Crystals of two elements, calculated Young's modulus, elastic constant C33 and bulk modulus

For 11 crystals of two elements, Young's modulus, elastic constant C33 and bulk modulus were calculated with rigid-ion Morse using LAMMPS. The results are tabulated below.

| crystal | structure | Young's modulus (GPa) | C33 (GPa) | bulk modulus (GPa) |
|---|---|---|---|---|
| GeO2 | rutile | 412.44 | 577 | 281.4 |
| TiO2 | rutile | 330.94 | 457 | 226.9 |
| SnO2 | rutile | 296.13 | 422 | 213.6 |
| Sc2O3 | R-3c | 256.72 | 306 | 207.8 |
| Sc2O3 | R-3 | 225.86 | 219 | 164.5 |
| ZrO2 | I4_1/amd | 185.90 | 228 | 201.2 |
| ZnO | wurtzite | 108.16 | 178 | 150.7 |
| ZnO | P6_3mc | 107.03 | 227 | 151.8 |
| SiO2 | P3_121 | 90.16 | 106 | 38.0 |
| BaO | NiAs type | 69.27 | 130 | 56.0 |
| SiO2 | P4_12_12 | 66.75 | 41 | 17.3 |

The highest bulk modulus is found for GeO2 and the lowest bulk modulus for SiO2 (P4_12_12), at 281.4 GPa and 17.3 GPa. A higher elastic constant C33 generally goes with a higher bulk modulus in this set. One exception is ZnO (P6_3mc) compared with Sc2O3 (R-3): its elastic constant C33 is higher (227 GPa against 219 GPa), but its bulk modulus is lower (151.8 GPa against 164.5 GPa).